**Volume per atom and elastic constant C12 for a set of crystals that contain iron**

Below are 11 crystals that contain iron. Their volume per atom and elastic constant C12 were calculated using SevenNet-l3i5 as implemented in SevenNet. The mean atomic mass is not a calculated result but follows from the formula.

```
crystal              volume per atom (Å³)  mean atomic mass (u)  C12 (GPa)
Sr3Fe2NiO6 (P4/mmm)                 14.28                  44.1       94.3
AlFe2Mo (Heusler)                   12.54                  58.7      212.2
Fe2AsBr (P-6m2)                     16.62                  66.6       83.2
Gd2MnFeSi2 (P-4m2)                  18.29                  80.2       75.3
FePtP (P-62m)                       13.98                  94.0      525.7
Fe3NiPtIr (P4mm)                    13.26                 102.3      283.6
MnCdFePb (P4mm)                     18.28                 107.6       94.2
CdFeCoPb (P4mm)                     16.98                 108.6       95.6
LiDy4Cd2Fe (R-3m)                   24.73                 117.2       43.8
CdFePtPb (P4mm)                     18.28                 142.6      107.8
FePt5 (P-3m1)                       14.84                 171.9      188.3
```

At the top end, FePtP reaches an elastic constant C12 of 525.7 GPa, and at the bottom end LiDy4Cd2Fe has 43.8 GPa. On the whole, the elastic constant C12 is lower where the volume per atom is larger. Compare CdFePtPb and Fe2AsBr: 18.28 Å³ against 16.62 Å³ for the volume per atom, but 107.8 GPa against 83.2 GPa for the elastic constant C12, so the elastic constant C12 of CdFePtPb is higher despite its larger volume per atom. Splitting the table, the 4 crystals that contain platinum give a mean elastic constant C12 of 276.4 GPa, the remainder 99.8 GPa.